**Point defects in crystals that contain tellurium: density of states near the Fermi level, change in volume per atom and distance to the site's neighbours from calculation**

Using rVV10 as implemented in the unnamed code, we computed the density of states near the Fermi level, change in volume per atom and distance to the site's neighbours of 12 point defects in crystals that contain tellurium, and the table shows them side by side.

```
crystal     crystal structure                      defect  DOS within 0.4 eV of the Fermi level (states/eV per atom)  change in volume (%)  mean distance to neighbours (Å)
Zr3Te2                 I4/mmm  Br-doped, cell of 25 atoms                                                      0.737                  -0.6                             2.92
Hf3Te2                 I4/mmm                    16.7% Ti                                                      0.720                  -2.0                             3.08
NbTe2               CdI2 type                      25% Bi                                                      0.712                  -0.3                             3.05
TiTe2               CdI2 type  Ta-doped, cell of 27 atoms                                                      0.590                   0.2                             2.83
SiTe2               CdI2 type                    6.25% Al                                                      0.561                   0.0                             2.81
SnPbTeSe2                 R3m  Br-doped, cell of 35 atoms                                                      0.498                   0.0                             3.23
MoTe2                  P2_1/m                    12.5% As                                                      0.416                  -2.8                             2.69
TaW3Te4Se4               P3m1  Br-doped, cell of 36 atoms                                                      0.409                  -0.9                             2.68
Pt5Te2Se8                P3m1  Cl-doped, cell of 60 atoms                                                      0.377                   0.0                             2.66
Hf3Te2S4                 P3m1  Nb-doped, cell of 36 atoms                                                      0.318                  -1.1                             2.56
VWTe2Se2                P-6m2   I-doped, cell of 24 atoms                                                      0.316                   0.0                             2.73
Ge2Sb2Te5               P-3m1  Pt-doped, cell of 36 atoms                                                      0.301                  -2.4                             2.79
```

The largest distance to the site's neighbours in the table belongs to Br-doped SnPbTeSe2, at 3.23 Å, and the smallest distance to the site's neighbours to Nb-doped Hf3Te2S4, at 2.56 Å. Sorting the table by distance to the site's neighbours reveals a broad trend: crystals with a larger distance to the site's neighbours mostly have a higher density of states near the Fermi level too. One pair that goes against it is Br-doped SnPbTeSe2 and Br-doped Zr3Te2. Although Br-doped SnPbTeSe2 has the larger distance to the site's neighbours, 3.23 Å compared with 2.92 Å, its density of states near the Fermi level of 0.498 states/eV per atom is lower than the 0.737 states/eV per atom of Br-doped Zr3Te2. Pt-doped Ge2Sb2Te5 and Br-doped TaW3Te4Se4 break the pattern as well. At 2.79 Å, Pt-doped Ge2Sb2Te5 has the larger distance to the site's neighbours of the two, compared with 2.68 Å for Br-doped TaW3Te4Se4, and its density of states near the Fermi level is nevertheless lower, at 0.301 states/eV per atom against 0.409 states/eV per atom. The distance to the site's neighbours of SiTe2 with 6.25% Al is 2.81 Å, almost that of Pt-doped Ge2Sb2Te5, 2.79 Å. Their densities of states near the Fermi level, 0.561 states/eV per atom and 0.301 states/eV per atom, are clearly apart.